The table lists 10 crystals of space group P3m1 with their density of states near the Fermi level, maximum atomic spin moment and degree of spin polarisation near the Fermi level, calculated with PBE in the unnamed plane-wave code. Each crystal structure had been relaxed with PBEsol beforehand. The mean atomic mass was obtained from the chemical formula rather than from the calculations.

```
crystal	DOS within 0.2 eV of the Fermi level (states/eV per atom)	mean atomic mass (u)	max. spin moment of an atom (μB)	degree of spin polarisation (%)
TiCo2Cu	0.9	57	1.64	29
Co2CuW	1.1	91	1.64	43
NbCo2Cu	0.9	69	1.70	48
TaCo2Cu	1.0	91	1.70	47
HfCo2Cu	0.9	90	1.75	42
Mn3Co2PtSb3	0.4	94	3.35	82
Mn3PtRu2Sb3	0.7	103	3.48	3
Mn3Ni2PtSb3	0.2	94	3.62	92
Mn3Cu2PtSb3	0.4	95	3.87	11
Mn3Au2PtSb3	0.3	124	4.12	3
```

The 5 crystals that contain platinum have a mean maximum atomic spin moment of 3.69 μB, the others one of 1.69 μB. Crystals with a higher density of states near the Fermi level mostly have a smaller maximum atomic spin moment. The tendency does not hold for TaCo2Cu and TiCo2Cu. Although TaCo2Cu has the higher density of states near the Fermi level, 1.0 states/eV per atom compared with 0.9 states/eV per atom, its maximum atomic spin moment of 1.70 μB is larger than the 1.64 μB of TiCo2Cu.